# Band gaps of crystals that contain oxygen

The table lists band gaps for 9 crystals that contain oxygen, calculated with G0W0@PBE in VASP. The underlying structures come from a prior relaxation with PBEsol. The mean atomic mass column follows directly from each formula and was not calculated.

| crystal | structure | mean atomic mass (u) | band gap (eV) |
|---|---|---|---|
| Sc3BiO6 | R3 | 44.0 | 4.11 |
| Li2TaVO6 | R3 | 34.2 | 4.10 |
| YTaO4 | I4_1/a | 55.6 | 6.09 |
| HfO2 | P4_2/mnm | 70.2 | 5.57 |
| AlInCu2O4 | P2/m | 41.6 | 2.27 |
| Si3SnO8 | P2/m | 27.6 | 5.36 |
| Na2HfMoO6 | R3 | 41.6 | 3.05 |
| GeSnO3 | Amm2 | 47.9 | 2.62 |
| ZrTiO4 | I4_1/a | 33.8 | 4.89 |

The mean atomic mass and the band gap show no clear relation in this table. The band gap ranges from 2.27 eV for AlInCu2O4 to 6.09 eV for YTaO4.